**Calculated band gap and mean nearest-neighbour distance of crystals that contain lead**

The table lists the band gap and mean nearest-neighbour distance of 13 crystals that contain lead, calculated with r2SCAN in VASP 6.6.1. The mean atomic mass is taken from the formulas. It is not an output of the calculations.

```
crystal,band gap (eV),mean atomic mass (u),mean nearest-neighbour distance (Å)
GePb (wurtzite),0.00,140,2.74
SrPb (Cmcm),0.00,147,3.29
V3Pb (P6_3/mmc),0.00,90,2.59
Ge5Pb3 (Pmm2),0.00,123,2.61
SiPb3O8 (Immm),0.00,65,1.94
Zr3Hf3AlPb (R-3),0.00,130,2.83
ZnPbSeS (P3m1),0.80,96,2.55
CdHg3Pb2Te4Se2 (Cm),0.83,150,2.78
Pb6Te3SeS2 (Cm),0.92,147,3.00
MgPb4Se2S3 (Cm),0.94,111,2.80
Mg2PbTe2Se (Imm2),1.59,98,2.76
ZrHfPb2O6 (Imm2),3.13,78,2.10
SrZr2PbO6 (P4/mmm),3.57,57,2.25
```

In most cases, the larger the mean nearest-neighbour distance, the higher the mean atomic mass. Exceptions exist. One is MgPb4Se2S3, whose mean nearest-neighbour distance of 2.80 Å is larger than the 2.74 Å of GePb, while its mean atomic mass of 111 u is lower than the 140 u of GePb.

CdHg3Pb2Te4Se2 and MgPb4Se2S3 have nearly the same mean nearest-neighbour distance, 2.78 Å and 2.80 Å, but their mean atomic mass differs clearly, 150 u against 111 u. Values of mean nearest-neighbour distance range from 1.94 Å for SiPb3O8 to 3.29 Å for SrPb.